### Calculated mean nearest-neighbour distance and minimum optical phonon frequency of crystals of space group R-3m

For this report, the mean nearest-neighbour distance and minimum optical phonon frequency of 20 crystals of space group R-3m were calculated with SevenNet-0 using SevenNet, and the results are collected in the following table.

```
crystal,mean nearest-neighbour distance (Å),min. optical phonon at Γ (cm⁻¹)
SnPb4Se3S2,3.0292,12
Sb,2.9377,97
CuSbSe2,2.7399,-74
Zr3HfS8,2.6997,54
CuSbS2,2.6261,-119
V3Mo2,2.6187,127
Ni3Ir,2.5145,69
MnFeCo3Ni3,2.5020,112
InFe2Co4Ge,2.4325,89
ZnBeS2,2.3949,-77
CoPtRu2Si8,2.3594,-36
Hf6TaC7,2.3032,59
GaSbN2,2.2543,-375
Au2ClO3,2.2041,49
ScHgF4,2.2032,51
Fe3Co3S8,2.1801,-124
Ge3Sn3N8,2.0601,117
InCuO2,1.9386,110
SiC,1.7290,212
NaLiP2F12,1.7030,-44
```

The minimum optical phonon frequency ranges from -375 cm⁻¹ for GaSbN2, which has the lowest minimum optical phonon frequency, up to 212 cm⁻¹ for SiC, which has the highest minimum optical phonon frequency. Comparing the minimum optical phonon frequency with the mean nearest-neighbour distance, no clear relation between the two can be seen for these crystals. With a minimum optical phonon frequency of 112 cm⁻¹, MnFeCo3Ni3 is very close to InCuO2 at 110 cm⁻¹, yet the mean nearest-neighbour distance of MnFeCo3Ni3 is 2.5020 Å compared with 1.9386 Å for InCuO2. In the table, a negative frequency stands for an imaginary one, which means that the structure is not stable in this form.